### Computed volume per atom, minimum direct gap and effective hole mass of crystals of three elements

Below are the volume per atom, minimum direct gap and effective hole mass of 6 crystals of three elements. None of these numbers are measured. They come from WC calculations done in Quantum ESPRESSO 7.5.

```
crystal,structure,volume per atom (Å³),minimum direct gap (eV),hole mass (mₑ)
TiCoSb,half-Heusler,16.42,1.80,0.74
AlInO3,R-3,10.55,2.80,2.14
CaBe2As2,P-3m1,17.36,1.36,0.21
YAlO3,cubic perovskite,9.99,3.41,0.73
ZrSO,half-Heusler,15.68,1.52,0.58
LuScF6,P-3m1,12.47,6.17,2.69
```

At the top end of the volume per atom column sits CaBe2As2 with 17.36 Å³. At the bottom end sits YAlO3 with 9.99 Å³. If you compare minimum direct gaps and volumes per atom, the crystals with the larger minimum direct gaps mostly have the smaller volumes per atom.

TiCoSb goes against this. Its minimum direct gap is larger than that of ZrSO (1.80 eV against 1.52 eV), yet its volume per atom is larger (16.42 Å³ against 15.68 Å³). If you take only the 3 crystals that contain oxygen, their mean volume per atom is 12.07 Å³. For the others it is 15.42 Å³.